### Crystals that contain praseodymium: density and volume per atom

The table lists 9 crystals that contain praseodymium with their density and volume per atom. Every value comes from my PBE calculations in VASP.

```
crystal   structure  density (g/cm³)  volume per atom (Å³)
Cs3Pr    Cu3Au type             2.94                  76.1
Pr3MgH2        R-3m             3.47                  35.8
NaPr             P1             3.81                  35.7
PrInBr4        R-3m             4.35                  36.6
PrWCl2       P4/mmm             6.83                  24.1
Pr4Hg         P-3m1             7.35                  34.5
PrTaH2         P6mm             9.02                  14.9
PrW2I2         Fmmm            10.08                  25.1
PrRh3H         P4mm            10.34                  14.5
```

I see a general trend: a higher density usually comes with a smaller volume per atom. An exception I noticed is PrInBr4: its density of 4.35 g/cm³ is above the 3.47 g/cm³ of Pr3MgH2, but its volume per atom, 36.6 Å³, is larger than the 35.8 Å³ I get for Pr3MgH2. Although the atoms of PrInBr4 take up more room than those of Pr3MgH2, they are heavier on average (95.89 u against 74.84 u), and that is why PrInBr4 is the denser of the two. The spread in volume per atom is set by Cs3Pr, at 76.1 Å³, and PrRh3H, at 14.5 Å³. The 3 crystals that contain hydrogen have a mean volume per atom of 21.7 Å³. For the others it is 38.7 Å³.